Using ABINIT with PBEsol, we computed the densities of states at the Fermi level of 9 crystals that contain carbon. The table gives the values. The mean atomic mass in the table was taken from the formula, not calculated.

```
crystal  structure  DOS at the Fermi level (states/eV per atom)  mean atomic mass (u)
SiC      rock salt                                        0.156                  20.0
Sn3C5        P-43m                                        0.137                  52.0
VWC2         P-6m2                                        0.516                  64.7
TaNbCN          Cm                                        0.518                  75.0
TaMoCN          Cm                                        0.137                  75.7
WMoC2         P3m1                                        0.284                  76.0
TaWC2         P3m1                                        0.590                  97.2
TaWCN           Cm                                        0.094                  97.7
GePb2C         R3m                                        0.255                 124.8
```

The density of states at the Fermi level was highest for TaWC2 (0.590 states/eV per atom) and lowest for TaWCN (0.094 states/eV per atom). We found no clear connection between the density of states at the Fermi level and the mean atomic mass of these crystals.